Calculated substitution energy, maximum gap near the Fermi level and distance to the site's neighbours of lutetium-doped crystals

For 8 lutetium-doped crystals, the substitution energy, maximum gap near the Fermi level and distance to the site's neighbours were calculated with r2SCAN, using the unnamed plane-wave code. The results are collected in the following table.

```
crystal	crystal structure	defect	substitution energy (eV)	max. gap near the Fermi level (eV)	mean distance to neighbours (Å)
ZnSnP2	I-42d	Lu-doped, cell of 40 atoms	-0.85	1.4	2.6267
SrWO4	I4_1/a	Lu-doped, cell of 24 atoms	0.95	3.7	2.3712
Sr3V2O8	R-3m	Lu-doped, cell of 26 atoms	1.02	3.5	2.6374
Cu2ZnSnSe4	I-4	Lu-doped, cell of 32 atoms	-2.78	0.4	2.6575
CsCaH3	R-3m	Lu-doped, −1% biaxial strain in the (111) plane, cell of 35 atoms	1.09	3.3	2.1246
LiNbO3	R3c	Lu-doped, cell of 40 atoms	3.67	2.6	2.1763
RbLaS2	R-3m	Lu-doped, cell of 28 atoms	0.51	2.9	2.7562
PbTiO3	P4mm	Lu-doped, cell of 40 atoms	1.55	2.3	2.1365
```

The distance to the site's neighbours and the substitution energy largely ran against each other: a larger distance to the site's neighbours usually came with a lower substitution energy. One exception was Lu-doped LiNbO3: its distance to the site's neighbours was larger than that of Lu-doped CsCaH3 (2.1763 Å against 2.1246 Å), yet its substitution energy, 3.67 eV, was higher than the 1.09 eV of Lu-doped CsCaH3. A similar distance to the site's neighbours did not mean a similar substitution energy. The crystals Lu-doped Sr3V2O8 and Lu-doped Cu2ZnSnSe4 had a distance to the site's neighbours of 2.6374 Å and 2.6575 Å, but a substitution energy of 1.02 eV and -2.78 eV. Among the crystals of the table, Lu-doped LiNbO3 had the highest substitution energy, at 3.67 eV, and Lu-doped Cu2ZnSnSe4 the lowest, at -2.78 eV. The defect energies referred to neutral defects and to atoms exchanged with the pure elements.